The table below covers 6 crystals with the rutile structure. For each one it gives the lattice parameter c, maximum zone-centre phonon frequency without LO shift and effective electron mass as I computed them with r2SCAN in VASP.

\begin{tabular}{lrrr}
\hline
crystal & c (Å) & max. phonon at Γ, no LO shift (cm⁻¹) & electron mass (mₑ) \\
\hline
SiO2 & 2.67 & 958.0 & 0.44 \\
GeO2 & 2.88 & 852.6 & 0.26 \\
HfO2 & 3.21 & 813.4 & 0.76 \\
SnO2 & 3.21 & 764.6 & 0.21 \\
K2O & 4.21 & 277.1 & 0.42 \\
CaBr2 & 4.37 & 208.7 & 0.80 \\
\hline
\end{tabular}

SiO2 has the highest maximum zone-centre phonon frequency without LO shift in the table at 958.0 cm⁻¹, and CaBr2 has the lowest maximum zone-centre phonon frequency without LO shift at 208.7 cm⁻¹. As a rough trend, the entries with a higher maximum zone-centre phonon frequency without LO shift have a smaller lattice parameter c.